For 15 crystals that contain manganese, the table gives volume per atom and net spin moment per atom as calculated with PBEsol in SIESTA.

<table>
<tr><th>crystal</th><th>volume per atom (Å³)</th><th>net moment per atom (μB)</th></tr>
<tr><td>MnGa4 (Im-3m)</td><td>17.1</td><td>0.0</td></tr>
<tr><td>ZrMn2 (P6_3/mmc)</td><td>13.8</td><td>0.3</td></tr>
<tr><td>MnZn6 (Cmmm)</td><td>14.2</td><td>0.4</td></tr>
<tr><td>MnZn5O6 (P3m1)</td><td>12.0</td><td>0.4</td></tr>
<tr><td>MnIn4Au (I422)</td><td>21.1</td><td>0.5</td></tr>
<tr><td>MnAs2O6 (P-31m)</td><td>10.6</td><td>0.6</td></tr>
<tr><td>MnCoS2 (P-3m1)</td><td>12.6</td><td>0.6</td></tr>
<tr><td>MnZnCd2Te4 (Cm)</td><td>31.9</td><td>0.6</td></tr>
<tr><td>Mn3SnC (Pm-3m)</td><td>11.5</td><td>0.6</td></tr>
<tr><td>TaMnO4 (C2/m)</td><td>12.6</td><td>0.7</td></tr>
<tr><td>MnS2 (Fd-3m)</td><td>17.1</td><td>0.9</td></tr>
<tr><td>Mn2ZnTe4 (spinel)</td><td>26.4</td><td>1.1</td></tr>
<tr><td>Li2Mn3Te4 (Cm)</td><td>25.9</td><td>1.6</td></tr>
<tr><td>MnFe2Co (Cmmm)</td><td>10.9</td><td>1.8</td></tr>
<tr><td>MnFe3 (P4/mmm)</td><td>10.8</td><td>1.8</td></tr>
</table>

In this table, net spin moment per atom and volume per atom show no clear relation. The mean volume per atom is 28.1 Å³ among the 3 crystals that contain tellurium and 13.7 Å³ among the rest. MnZnCd2Te4 has the largest volume per atom, 31.9 Å³, and MnAs2O6 the smallest, 10.6 Å³.